The table below collects the calculated lattice parameter c and elastic constant C33 of 7 crystals of space group R3 that contain sulfur, obtained with Stillinger-Weber in LAMMPS 22 Jul 2025.

```
crystal      c (Å)  C33 (GPa)
Hg3SeS2     20.555      98.13
Hg6Se5S     20.939      85.70
ZnCd5Se4S2  20.484     113.47
Cd6TeSeS4   20.716     108.65
Zn5CdSe4S2  19.611     126.59
Zn3TeS2     19.606     131.07
Cd6Se5S     20.832     104.51
```

Between Hg6Se5S and Zn3TeS2 lies the full spread in elastic constant C33, from 85.70 GPa to 131.07 GPa. In general, a larger lattice parameter c goes with a lower elastic constant C33, though not in every case. One exception is Cd6TeSeS4: its lattice parameter c is larger than that of Hg3SeS2 (20.716 Å against 20.555 Å), yet its elastic constant C33, 108.65 GPa, is higher than that of Hg3SeS2, 98.13 GPa.